**Calculated substitution energy, change in volume per atom and distance to the site's neighbours for magnesium-doped crystals**

In this example, UPET and PET-OMAD-S were used to calculate the substitution energy, change in volume per atom and distance to the site's neighbours for 11 magnesium-doped crystals, and the results are collected in the table below.

```
crystal,crystal structure,defect,substitution energy (eV),change in volume (%),mean distance to neighbours (Å)
InRh,CsCl type,"Mg-doped, cell of 32 atoms",-0.64,-0.567,2.7708
SnSb,rock salt,"Mg-doped, cell of 32 atoms",-0.18,-0.545,3.0166
AlGaIn2Sb4,P3m1,"Mg-doped, −2.4% biaxial strain in the (0001) plane, cell of 32 atoms",-0.07,0.120,2.7279
Ag3Sb,Pmm2,"Mg-doped, cell of 32 atoms",-0.67,0.558,3.0074
Ta6ZnNi,Pm-3,"Mg-doped, cell of 32 atoms",0.99,0.733,2.8786
Al7As5P2,R3m,"Mg-doped, cell of 42 atoms",0.58,0.996,2.5406
Li2CuP,P6_3/mmc,"Mg-doped, cell of 32 atoms",0.51,1.127,2.6871
GaAlAs2,R3m,"Mg-doped, cell of 28 atoms",0.49,1.303,2.5613
Al3Ga2InN6,Cm,"Mg-doped, cell of 24 atoms",0.99,1.459,2.0269
Al6As5P,Pm,"Mg-doped, cell of 24 atoms",0.64,1.716,2.5277
Si3Ge,P3m1,"Mg-doped, cell of 36 atoms",1.78,1.751,2.5495
```

Next, compare distance to the site's neighbours and change in volume per atom. In this table, a larger distance to the site's neighbours usually goes along with a smaller change in volume per atom. Exceptions do occur, such as Mg-doped Ag3Sb compared with Mg-doped InRh. With 3.0074 Å against 2.7708 Å, Mg-doped Ag3Sb has the larger distance to the site's neighbours, but its change in volume per atom (0.558 %) is larger than that of Mg-doped InRh (−0.567 %). Another counterexample comes from Mg-doped Ta6ZnNi and Mg-doped AlGaIn2Sb4. If you look at the distance to the site's neighbours, Mg-doped Ta6ZnNi has the larger value (2.8786 Å against 2.7279 Å). Now look at the change in volume per atom. Here Mg-doped Ta6ZnNi has 0.733 % and Mg-doped AlGaIn2Sb4 has 0.120 %, so the change in volume per atom of Mg-doped Ta6ZnNi is larger than that of Mg-doped AlGaIn2Sb4. Even with almost the same distance to the site's neighbours, 3.0166 Å for Mg-doped SnSb and 3.0074 Å for Mg-doped Ag3Sb, these two crystals differ clearly in change in volume per atom, at −0.545 % and 0.558 %. The 3 crystals that contain antimony have a mean change in volume per atom of 0.044 %. For the others, the mean is 1.065 %. Looking down the column, Mg-doped Si3Ge has the largest change in volume per atom in the table (1.751 %), while Mg-doped InRh has the smallest (−0.567 %). All defects here are neutral. Their energies refer to atoms exchanged with the pure elements.